Below are work function and density of states near the Fermi level of 10 films with (001) faces. All values were calculated with LDA in SIESTA 5.4.2.

```
crystal           crystal structure                     film  work function (eV)  DOS within 0.2 eV of the Fermi level (states/eV per atom)
Fe4Co(001)                   I4/mmm                    7.0 Å                 3.8                                                        1.2
ZrAg(001)                    P4/nmm                   19.6 Å                 3.3                                                        0.9
Ti2N(001)                  I4_1/amd                   11.0 Å                 3.4                                                        0.6
NiSb2(001)                     Pnnm                   11.7 Å                 4.7                                                        0.5
Ta2VC3(001)                    Immm                   18.3 Å                 4.0                                                        0.5
PdBiSb(001)                     P-1                   12.6 Å                 4.2                                                        0.5
NiCu6(001)                        –   8 Å, Cu at the surface                 4.7                                                        0.4
Mg2Al3CdCu2(001)                  –  14 Å, Cd at the surface                 4.0                                                        0.4
MgCuO2(001)                I4_1/amd                    4.5 Å                 5.1                                                        0.4
Al9Rh2(001)                       –   9 Å, Al at the surface                 4.3                                                        0.3
```

Crystals with a larger work function mostly have a lower density of states near the Fermi level, with some exceptions. One exception: the work function of NiSb2(001) is larger than that of Mg2Al3CdCu2(001), 4.7 eV against 4.0 eV, yet its density of states near the Fermi level, 0.5 states/eV per atom, is higher than 0.4 states/eV per atom. Density of states near the Fermi level spans from 0.3 states/eV per atom for Al9Rh2(001) to 1.2 states/eV per atom for Fe4Co(001).